The Fermi velocity, density of states near the Fermi level and maximum atomic spin moment of crystals of four elements

Using rMS-RPBEl in VASP 6.6.1, we obtain the Fermi velocity, density of states near the Fermi level and maximum atomic spin moment of 6 crystals of four elements. The table below lists the results. We use crystal structures that were relaxed beforehand with PBEsol.

```
crystal          mean Fermi velocity (×10⁵ m/s)  DOS within 0.2 eV of the Fermi level (states/eV per atom)  max. spin moment of an atom (μB)
AlCoCuRu (P4mm)                             2.9                                                      0.902                              1.24
MnAlNiAu (Pmmm)                             3.9                                                      0.602                              3.51
FeCoNiPt (Pmmm)                             4.8                                                      0.433                              3.03
FeCoPdPt (Pmmm)                             5.2                                                      0.428                              3.19
MnAlNiIr (Pmmm)                             4.7                                                      0.358                              3.59
MnAlNiRh (Pmmm)                             5.0                                                      0.330                              3.68
```

The Fermi velocity is highest for FeCoPdPt, at 5.2 ×10⁵ m/s, and lowest for AlCoCuRu, at 2.9 ×10⁵ m/s. On the whole, the density of states near the Fermi level falls as the Fermi velocity rises, with some exceptions. The tendency does not hold for FeCoNiPt and MnAlNiIr. With 4.8 ×10⁵ m/s against 4.7 ×10⁵ m/s, FeCoNiPt has the higher Fermi velocity, yet its density of states near the Fermi level is higher: 0.433 states/eV per atom against 0.358 states/eV per atom.